**Crystals that contain lanthanum: volume per atom and maximum zone-centre phonon frequency without LO shift**

The table lists volume per atom and maximum zone-centre phonon frequency without LO shift for 12 crystals that contain lanthanum, calculated with MACE-MPA-0+D3(BJ) in MACE 0.3.16. The mean atomic mass is not a calculated result. It follows from the chemical formula.

```json
[
  {"crystal": "K2LaScTe4", "structure": "C2/m", "mean atomic mass (u)": 97, "volume per atom (Å³)": 34.43, "max. phonon at Γ, no LO shift (cm⁻¹)": 191.3},
  {"crystal": "La2GeCl2", "structure": "R-3m", "mean atomic mass (u)": 84, "volume per atom (Å³)": 29.35, "max. phonon at Γ, no LO shift (cm⁻¹)": 213.9},
  {"crystal": "LaAlSe3", "structure": "R-3c", "mean atomic mass (u)": 81, "volume per atom (Å³)": 23.19, "max. phonon at Γ, no LO shift (cm⁻¹)": 282.8},
  {"crystal": "La5YO9", "structure": "P3m1", "mean atomic mass (u)": 62, "volume per atom (Å³)": 15.69, "max. phonon at Γ, no LO shift (cm⁻¹)": 512.1},
  {"crystal": "LaScHf2O7", "structure": "C2", "mean atomic mass (u)": 59, "volume per atom (Å³)": 15.55, "max. phonon at Γ, no LO shift (cm⁻¹)": 758.4},
  {"crystal": "La3Sc2N5", "structure": "C2/m", "mean atomic mass (u)": 58, "volume per atom (Å³)": 15.24, "max. phonon at Γ, no LO shift (cm⁻¹)": 492.9},
  {"crystal": "La3ReO8", "structure": "Cmcm", "mean atomic mass (u)": 61, "volume per atom (Å³)": 14.09, "max. phonon at Γ, no LO shift (cm⁻¹)": 802.4},
  {"crystal": "LaY2ScO6", "structure": "Cm", "mean atomic mass (u)": 46, "volume per atom (Å³)": 13.94, "max. phonon at Γ, no LO shift (cm⁻¹)": 586.5},
  {"crystal": "LaScTa2O8", "structure": "Cm", "mean atomic mass (u)": 56, "volume per atom (Å³)": 13.48, "max. phonon at Γ, no LO shift (cm⁻¹)": 883.4},
  {"crystal": "KLaTi2O6", "structure": "I-42m", "mean atomic mass (u)": 37, "volume per atom (Å³)": 11.85, "max. phonon at Γ, no LO shift (cm⁻¹)": 809.9},
  {"crystal": "LaAlSi2O7", "structure": "C2", "mean atomic mass (u)": 30, "volume per atom (Å³)": 11.60, "max. phonon at Γ, no LO shift (cm⁻¹)": 960.8},
  {"crystal": "LaLuAl2O6", "structure": "P4/mmm", "mean atomic mass (u)": 46, "volume per atom (Å³)": 10.25, "max. phonon at Γ, no LO shift (cm⁻¹)": 830.3}
]
```

Across the table, the maximum zone-centre phonon frequency without LO shift ranges from 191.3 cm⁻¹ for K2LaScTe4 to 960.8 cm⁻¹ for LaAlSi2O7. A higher maximum zone-centre phonon frequency without LO shift mostly goes with a smaller volume per atom in this set.

An exception is La5YO9: its maximum zone-centre phonon frequency without LO shift is higher than that of La3Sc2N5 (512.1 cm⁻¹ against 492.9 cm⁻¹), but its volume per atom is larger (15.69 Å³ against 15.24 Å³). The 8 crystals that contain oxygen have a mean maximum zone-centre phonon frequency without LO shift of 768.0 cm⁻¹, the remaining ones a mean of 295.2 cm⁻¹.